**Overview of the calculated distance to the site's neighbours and change in volume per atom of point defects in crystals that contain mercury**

The table lists the calculated distance to the site's neighbours and change in volume per atom of 17 point defects in crystals that contain mercury. All values were obtained with r2SCAN in VASP 6.6.1.

| crystal | crystal structure | defect | mean distance to neighbours (Å) | change in volume (%) |
|---|---|---|---|---|
| Ga2HgS4 | I-4 | Cd-doped, cell of 35 atoms | 2.54 | −0.042 |
| CsHg2 | cubic Laves | K-doped, cell of 24 atoms | 3.89 | −1.859 |
| LaZnHg2 | Heusler | Cd-doped, cell of 32 atoms | 3.18 | 0.565 |
| Cd3Hg2Te5 | R3m | 16.7% Ga | 2.73 | −0.349 |
| CdHgS2 | R3m | As-doped, cell of 28 atoms | 2.57 | 0.608 |
| Cd3Hg2Te3Se2 | R3m | Bi-doped, cell of 30 atoms | 2.83 | 0.266 |
| CdHgTeS | P-4m2 | 25% Ga | 2.50 | −0.836 |
| Cd2HgS3 | P3m1 | 25% In | 2.59 | 2.804 |
| ZnHgTeS | R3m | Al-doped, cell of 28 atoms | 2.39 | −0.548 |
| ZnCd2Hg3Se6 | Cm | 8.33% Cl | 3.01 | 2.977 |
| Hg4Te3Se | P-43m | S-doped, cell of 32 atoms | 2.62 | −0.716 |
| CdHg4S5 | Imm2 | 20% As | 2.60 | 1.384 |
| Hg4Se3S | P3m1 | As-doped, cell of 32 atoms | 2.56 | 0.302 |
| Ag2HgSiSe2S2 | C2 | Br-doped, cell of 32 atoms | 2.30 | 3.470 |
| HgTe | zinc blende | Ni-doped, cell of 32 atoms | 2.53 | −2.536 |
| ZnCd2HgTe4 | P3m1 | Bi-doped, cell of 32 atoms | 2.79 | 0.215 |
| Zn4Hg2TeSe5 | P3m1 | 16.7% Tl | 2.81 | 0.985 |

The largest distance to the site's neighbours in the table is found for K-doped CsHg2, at 3.89 Å, and the smallest for Br-doped Ag2HgSiSe2S2, at 2.30 Å. For the crystals in the table, the distance to the site's neighbours gives no clear indication of the change in volume per atom. Among the crystals in the table, 8 contain sulfur. Their mean distance to the site's neighbours is 2.51 Å, while that of the others is 2.93 Å.